The values in the table were not taken from experiment but calculated with vdW-DF3-opt1 in Quantum ESPRESSO 7.5: they gave the band gaps of 8 crystals of four elements. We took the crystal structures as previously relaxed with HSE06+D3. The column for mean atomic mass did not come from the calculations. It was worked out from the formula.

| crystal | structure | mean atomic mass (u) | band gap (eV) |
|---|---|---|---|
| SiH9C3Cl | P2_1/m | 8 | 5.691 |
| H4CSN2 | P2_1/c | 10 | 4.261 |
| Mg2Sc2Te2S3 | P-3m1 | 54 | 1.625 |
| Mg2Ga2Te2S3 | P-3m1 | 60 | 1.185 |
| Hf2TiSe5S | P3m1 | 92 | 0.000 |
| Al2Bi2Te3S3 | Pm | 95 | 0.488 |
| In2Bi2Te3S3 | Pm | 113 | 0.439 |
| Bi2Sb2Te3S3 | Pm | 114 | 0.204 |

Reading down the column, we found the largest band gap for SiH9C3Cl (5.691 eV) and the smallest band gap for Hf2TiSe5S (0.000 eV). Crystals with a larger band gap mostly had a lower mean atomic mass, though the tendency was not strict. Comparing In2Bi2Te3S3 with Hf2TiSe5S gave a counterexample. The band gap of In2Bi2Te3S3, 0.439 eV, was larger than that of Hf2TiSe5S, 0.000 eV, whereas its mean atomic mass, 113 u, was higher than the 92 u found for Hf2TiSe5S. Averaged over the 5 crystals that contain tellurium, the band gap was 0.788 eV. The remaining crystals averaged 3.317 eV.